The table lists mean nearest-neighbour distance and band gap for 10 films that contain lithium. All values were calculated with r2SCAN in GPAW 26.7.0.

```
crystal         crystal structure                     film  mean nearest-neighbour distance (Å)  band gap (eV)
LiC(100)                     Immm                    5.4 Å                               1.7107           3.83
Li2S(11-20)              P6_3/mmc                    9.7 Å                               2.3080           3.76
LiCl(110)               rock salt                    9.0 Å                               2.4594           5.74
LiGaSe2(110)                I-42d                    4.2 Å                               2.4714           3.02
Li2Se(110)           antifluorite                   17.0 Å                               2.5665           3.63
LiMgAs(110)          half-Heusler                    6.6 Å                               2.6119           1.62
CsLiS(11-20)             P6_3/mmc                    8.5 Å                               2.6360           2.62
Li2AgAu2(0001)                  –  12 Å, Li at the surface                               2.6637           0.00
LiBr(001)               rock salt                   13.8 Å                               2.6885           5.73
LiI(110)                rock salt                   10.6 Å                               2.8761           4.23
```

In this set, the mean nearest-neighbour distance does not follow the band gap in any clear way. The largest mean nearest-neighbour distance belongs to LiI(110), at 2.8761 Å. The smallest belongs to LiC(100), at 1.7107 Å. LiC(100) and Li2S(11-20) match closely in band gap (3.83 eV, 3.76 eV). They part clearly in mean nearest-neighbour distance (1.7107 Å, 2.3080 Å).